Calculations with PBEsol, run in VASP 6.6.1, supply the defect formation energy, maximum shift of a host atom and outward shift of the neighbours of the 11 chromium vacancies in the table.

| crystal | crystal structure | defect | defect formation energy (eV) | max. shift of a host atom (Å) | mean outward shift of neighbours (Å) |
|---|---|---|---|---|---|
| MnCrB2 | Amm2 | Cr vacancy, cell of 23 atoms | 2.862 | 0.057 | -0.04 |
| ZrCr2 | cubic Laves | Cr vacancy, cell of 23 atoms | 3.534 | 0.064 | -0.01 |
| TiCrC2 | R-3m | Cr vacancy, cell of 27 atoms | 4.974 | 0.064 | 0.02 |
| CrGeTe3 | – | Cr vacancy, sheet, cell of 29 atoms | 1.856 | 0.154 | 0.15 |
| TaCrMo2N4 | P-6m2 | Cr vacancy, cell of 31 atoms | 2.063 | 0.156 | 0.06 |
| MnCrO4 | Cmmm | Cr vacancy, cell of 23 atoms | 6.499 | 0.179 | 0.12 |
| CrFeO3 | R32 | Cr vacancy, cell of 39 atoms | 3.378 | 0.211 | 0.17 |
| CrCuS2 | R3m | Cr vacancy, cell of 27 atoms | 1.815 | 0.225 | 0.02 |
| MnCr2O4 | I4_1md | Cr vacancy, cell of 27 atoms | 3.153 | 0.258 | 0.20 |
| ZnCr2O4 | spinel | Cr vacancy, cell of 27 atoms | 3.158 | 0.267 | 0.20 |
| CrCuSO | Pm | Cr vacancy (6-fold site), cell of 31 atoms | 1.685 | 0.415 | 0.17 |

At the top of the range in maximum shift of a host atom stands the Cr vacancy in CrCuSO with 0.415 Å. At the bottom stands the Cr vacancy in MnCrB2 with 0.057 Å. A larger maximum shift of a host atom usually goes with a larger outward shift of the neighbours, although the trend is not strict.

One exception involves the Cr vacancy in CrCuS2 and the Cr vacancy in CrGeTe3. Although the Cr vacancy in CrCuS2 has the larger maximum shift of a host atom, with 0.225 Å against 0.154 Å, its outward shift of the neighbours of 0.02 Å is smaller than that of the Cr vacancy in CrGeTe3, 0.15 Å. Averaged over the 5 crystals that contain oxygen, the maximum shift of a host atom comes to 0.266 Å, compared with 0.120 Å for the rest.